Table of band gaps for crystals that contain tin

The values below were calculated, not measured. They cover band gaps for 9 crystals that contain tin and were obtained with LDA in Quantum ESPRESSO 7.5. These calculations used structures relaxed previously with PBEsol. The mean atomic mass was derived from the formula alone.

| crystal | mean atomic mass (u) | band gap (eV) |
|---|---|---|
| GeSn2C (P3m1) | 80.5 | 0.0 |
| In2GeSnO6 (R3) | 51.7 | 1.4 |
| Ge2SnO6 (C2) | 40.0 | 2.5 |
| CuAgPtSn (F-43m) | 121.3 | 0.0 |
| Ba2ZrSnO6 (P4/mmm) | 58.1 | 3.2 |
| Tl2Au2SnS4 (Ibam) | 116.6 | 0.8 |
| GeSnO4 (Cmmm) | 42.6 | 0.9 |
| SiSn (P3m1) | 73.4 | 0.0 |
| Hf4Sn3 (P6/mmm) | 152.9 | 0.0 |

A tendency showed between band gap and mean atomic mass: as one rose, the other mostly fell. Ba2ZrSnO6 and GeSnO4 did not fit the tendency. Ba2ZrSnO6 had the larger band gap, 3.2 eV against 0.9 eV, and still the higher mean atomic mass, 58.1 u against 42.6 u. The 4 crystals that contain oxygen had a mean band gap of 2.0 eV, the others one of 0.2 eV.